## Computed values of minimum direct gap and effective electron mass for crystals that contain tin

For 6 crystals that contain tin, the minimum direct gap and effective electron mass were calculated with WC, using PySCF 2.15.1, and are given below. The geometries used here came from an earlier relaxation with PBE. The mean atomic mass was obtained from the formula of each crystal, not from the calculations.

| crystal | minimum direct gap (eV) | electron mass (mₑ) | mean atomic mass (u) |
|---|---|---|---|
| SnSiO4 (F-43m) | 2.678 | 0.448 | 35 |
| TiSnPb2O6 (Fm-3m) | 2.397 | 0.285 | 68 |
| SiSnC2 (P6_3mc) | 2.354 | 0.302 | 43 |
| TiSnPb2O6 (Pm) | 1.746 | 0.570 | 68 |
| SnPbO3 (cubic perovskite) | 1.670 | 0.207 | 75 |
| CsSnBr3 (cubic perovskite) | 0.568 | 0.122 | 98 |

The minimum direct gap ranged from 0.568 eV for CsSnBr3 to 2.678 eV for SnSiO4. Crystals with a higher mean atomic mass mostly had a smaller minimum direct gap. The tendency did not hold for TiSnPb2O6 (Fm-3m) and SiSnC2. TiSnPb2O6 (Fm-3m) had a mean atomic mass of 68 u and a minimum direct gap of 2.397 eV, while SiSnC2 had 43 u and 2.354 eV, so the higher mean atomic mass came with the larger minimum direct gap.